Calculated maximum gap near the Fermi level, maximum atomic spin moment, maximum shift of a host atom and outward shift of the neighbours of point defects in crystals that contain tantalum

We calculated the maximum gap near the Fermi level, maximum atomic spin moment, maximum shift of a host atom and outward shift of the neighbours of 7 point defects in crystals that contain tantalum. The method was PBEsol, and the program was the unnamed code. The results are in the table.

```
crystal    crystal structure                                     defect  max. gap near the Fermi level (eV)  max. spin moment of an atom (μB)  max. shift of a host atom (Å)  mean outward shift of neighbours (Å)
TaAlO4                  Pbcn               Al vacancy, cell of 47 atoms                                 3.5                               0.3                            0.2                                  0.16
ScTaO4                  P2/c               Sc vacancy, cell of 23 atoms                                 3.8                               0.6                            0.2                                  0.13
TaGa2SbO8               Cmmm               Ga vacancy, cell of 23 atoms                                 1.7                               0.6                            0.7                                  0.11
K3TaO8                 I-42m  K vacancy (4-fold site), cell of 23 atoms                                 3.4                               0.1                            0.1                                  0.03
Ba2LaTaO6               Pmm2        La-on-Ba antisite, cell of 30 atoms                                 2.5                               0.1                            0.8                                 -0.15
Li3TaO4               Pmn2_1               Ta vacancy, cell of 31 atoms                                 2.5                               0.3                            1.7                                 -0.54
Ba2TaBiO6                R-3        Ta-on-Ba antisite, cell of 40 atoms                                 1.8                               0.1                            0.9                                 -0.77
```

- The outward shift of the neighbours ranged from -0.77 Å for the Ta-on-Ba antisite in Ba2TaBiO6 to 0.16 Å for the Al vacancy in TaAlO4.
- Outward shift of the neighbours and maximum shift of a host atom tended to move in opposite directions. A larger outward shift of the neighbours usually came with a smaller maximum shift of a host atom.
- An exception appeared with the Al vacancy in TaAlO4. Its outward shift of the neighbours of 0.16 Å exceeded the 0.03 Å of the K vacancy in K3TaO8. Its maximum shift of a host atom of 0.2 Å was nonetheless larger than that of the K vacancy in K3TaO8, which was 0.1 Å.